We calculated the effective electron mass, effective hole mass and minimum direct gap of 7 crystals of three elements. The method was LDA, and the program was GPAW 26.7.0. The results fill the table below. Before these calculations, the structures had been relaxed with HSE06+D3. The mean atomic mass is not a calculated result. It follows directly from each formula.

```
crystal   structure  electron mass (mₑ)  mean atomic mass (u)  hole mass (mₑ)  minimum direct gap (eV)
SiBiTe3         R-3                0.11                   124           0.672                    0.700
Ga2SnI6          R3                0.47                   113           1.294                    1.796
Ga8Se5S3       P3m1                0.17                    66           0.339                    0.933
AgCN           P6mm                0.43                    45           1.390                    2.767
CuCN           P6mm                0.52                    30           2.554                    3.120
CaCl2O4        Ccce                0.76                    25           2.844                    2.782
MoH3F3          R3m                2.53                    22           1.458                    2.793
```

There is a clear trend. A larger minimum direct gap tends to come with a lower mean atomic mass. A few crystals may break it. Ga2SnI6 and Ga8Se5S3 go against the trend. The minimum direct gap is 1.796 eV for Ga2SnI6 and 0.933 eV for Ga8Se5S3. But the mean atomic mass is 113 u for Ga2SnI6 and 66 u for Ga8Se5S3, so it is higher for Ga2SnI6. CuCN has the largest minimum direct gap in the table, at 3.120 eV. SiBiTe3 has the smallest, at 0.700 eV.